Calculated elastic constant C11, volume per atom and band gap of crystals that contain cadmium

The following data cover 15 crystals that contain cadmium. Their elastic constant C11, volume per atom and band gap were calculated with PW91, using SIESTA.

\begin{tabular}{lrrrr}
\hline
crystal & structure & C11 (GPa) & volume per atom (Å³) & band gap (eV) \\
\hline
CdO & zinc blende & 111.1 & 17.00 & 0.0 \\
CdSe & rock salt & 117.6 & 23.62 & 0.0 \\
Mg2CdSb2 & P-3m1 & 58.3 & 27.74 & 0.0 \\
Cd2SeS & P4/mmm & 110.1 & 22.39 & 0.0 \\
CdO & rock salt & 205.8 & 13.58 & 0.0 \\
MgCdAsCl & P-6m2 & 61.0 & 26.51 & 0.0 \\
ZnCdAsCl & P-6m2 & 46.7 & 25.80 & 0.0 \\
CdHgS2 & P3m1 & 90.1 & 25.93 & 0.5 \\
CdSe & zinc blende & 59.0 & 29.24 & 0.6 \\
ZnCd2Se3 & I-4m2 & 77.8 & 27.76 & 0.7 \\
Cd2SeS & R3m & 76.6 & 27.91 & 0.7 \\
Mg2ZnCdO4 & P4mm & 254.4 & 11.01 & 0.7 \\
CdS & zinc blende & 68.5 & 25.62 & 1.2 \\
MgCdTe2 & P3m1 & 51.9 & 35.85 & 1.3 \\
ZnCd2S3 & I-4m2 & 91.8 & 24.15 & 1.3 \\
\hline
\end{tabular}

Where the volume per atom is larger, the elastic constant C11 is generally lower. Cd2SeS (R3m) is an exception: its volume per atom is larger than that of ZnCdAsCl (27.91 Å³ against 25.80 Å³), yet its elastic constant C11 is higher (76.6 GPa against 46.7 GPa).

With PW91, calculated volumes are generally slightly above the measured values, so the densities come out slightly low.